### Mean nearest-neighbour distance and density in crystals of space group Cm

The following table contains the mean nearest-neighbour distance and density of 13 crystals of space group Cm. None of the values are measured. They were obtained from calculations with PBEsol in GPAW.

```
crystal,mean nearest-neighbour distance (Å),density (g/cm³)
Mg3ZnS4,2.383,2.55
Si4SnC,2.123,3.46
Al2B3As2P3,2.083,3.52
AlGaIn2S6,2.390,3.95
Sn4TeSe2S5,2.625,5.10
Ti3TaSi8,2.492,5.37
YSc4InN6,2.226,5.44
Ge4As2IBr,2.734,5.65
Cu2HgGeTeS3,2.348,6.02
YNb,2.874,6.44
Cu2HgSiTe3Se,2.481,6.53
TaNb3AsP3,2.523,8.18
TiWN,2.065,11.47
```

Sorting the crystals by mean nearest-neighbour distance reveals no consistent pattern in their density. The values of density span the interval between Mg3ZnS4, at 2.55 g/cm³, and TiWN, at 11.47 g/cm³.